Computed density and mean nearest-neighbour distance of crystals of space group P2_1/m

Calculations with CHGNet 0.3.0 in the chgnet package supplied the density and mean nearest-neighbour distance of the 17 crystals of space group P2_1/m shown in the table. The mean atomic mass is not a calculated result but follows directly from the chemical formula.

| crystal | density (g/cm³) | mean atomic mass (u) | mean nearest-neighbour distance (Å) |
|---|---|---|---|
| LaBO3 | 5.0 | 40 | 1.5886 |
| Si2GeN4 | 3.9 | 26 | 1.7622 |
| TaVO5 | 5.5 | 45 | 1.8139 |
| Ni2SiGe | 7.0 | 55 | 2.3247 |
| Si3Ge | 3.1 | 39 | 2.3877 |
| SiGe | 3.8 | 50 | 2.3976 |
| NiPdGe2 | 8.4 | 78 | 2.4221 |
| SiGe3 | 4.5 | 61 | 2.4358 |
| Si3Sn | 3.6 | 51 | 2.4384 |
| Mo2SbS2 | 6.5 | 76 | 2.4582 |
| PtIrSiGe | 12.7 | 122 | 2.4682 |
| Zr2CoP | 6.8 | 68 | 2.4884 |
| CoNiRu | 10.1 | 73 | 2.4991 |
| TiNi | 6.5 | 53 | 2.5095 |
| HfTiSi2 | 7.3 | 71 | 2.5332 |
| HfTiSiGe | 8.1 | 82 | 2.5814 |
| ZrHfSi2 | 7.8 | 81 | 2.5827 |

The density is highest for PtIrSiGe, with 12.7 g/cm³, and lowest for Si3Ge, with 3.1 g/cm³. Crystals with a higher density generally have a higher mean atomic mass as well. Take LaBO3 and Si3Sn. The density of LaBO3 is higher, 5.0 g/cm³ against 3.6 g/cm³, but its mean atomic mass, 40 u, is lower than that of Si3Sn, 51 u. Although its atoms are heavier, Si3Sn is the less dense of the two because they take up more room, with a volume per atom of 23.649 Å³ against 13.120 Å³ for LaBO3.